### Lattice parameter a and formation energy computed for a set of crystals of space group P3m1 that contain phosphorus

This table records the lattice parameter a and formation energy obtained for 7 crystals of space group P3m1 that contain phosphorus. All values were calculated with TPSS in VASP.

| crystal | a (Å) | formation energy (eV/atom) |
|---|---|---|
| In6SbP5 | 4.27 | -0.1443 |
| AlGa2SbP2 | 4.03 | -0.3055 |
| Ga6SbP5 | 3.95 | -0.3141 |
| AlInAsP | 4.09 | -0.3358 |
| Al6SbP5 | 3.95 | -0.5102 |
| Al3As2P | 3.98 | -0.5357 |
| Al3PN2 | 3.31 | -0.8922 |

As a tendency, the lattice parameter a was larger for crystals with a higher formation energy. One exception was Ga6SbP5: its formation energy was higher than that of Al3As2P (-0.3141 eV/atom against -0.5357 eV/atom), yet its lattice parameter a was smaller (3.95 Å against 3.98 Å). For Al6SbP5 -0.5102 eV/atom, Ga6SbP5 -0.3141 eV/atom, In6SbP5 -0.1443 eV/atom, in which one element moved down its group, the formation energy went up at every step. The calculated formation energy was highest for In6SbP5 (-0.1443 eV/atom) and lowest for Al3PN2 (-0.8922 eV/atom). Averaged over the 4 crystals that contain antimony, the formation energy was -0.3185 eV/atom. For the remaining crystals the mean was -0.5879 eV/atom.